The distance to the site's neighbours and change in volume per atom of point defects in crystals that contain tantalum

For 11 point defects in crystals that contain tantalum, the distance to the site's neighbours and change in volume per atom were calculated with PET-MAD-S 1.6 using UPET, and the results are collected in the table below.

```
crystal,crystal structure,defect,mean distance to neighbours (Å),change in volume (%)
Ta3Sn,Pm-3n,16.7% Hf,3.107,2.78
TaIrSi,Pnma,25% Ga,2.617,1.54
TiTaNb4N6,P3m1,16.7% C,2.203,1.48
Ta2WMoP4,Amm2,"As-doped, cell of 24 atoms",2.552,0.95
Ta4WC5,R-3m,"O-doped, cell of 40 atoms",2.362,0.27
Ta2Al5Ag,P4/mmm,"Pt-doped, cell of 32 atoms",2.938,0.05
TiTa2AlC2,P3m1,8.33% Nb,2.166,0.03
TaWN2,Pmm2,6.25% O,2.239,-0.05
TaAs2,C2/m,4.17% P,2.672,-0.53
TaWMo2,Cmm2,25% Ti,2.776,-0.62
Ta3Au,Pm-3n,25% Zn,2.825,-1.01
```

Within this table, the distance to the site's neighbours and the change in volume per atom show no clear relation to each other. TiTaNb4N6 with 16.7% C and TaWN2 with 6.25% O have nearly the same distance to the site's neighbours (2.203 Å and 2.239 Å), yet their change in volume per atom differs clearly (1.48 % against -0.05 %). The largest distance to the site's neighbours in the table belongs to Ta3Sn with 16.7% Hf, at 3.107 Å, while the smallest is that of TiTa2AlC2 with 8.33% Nb, at 2.166 Å.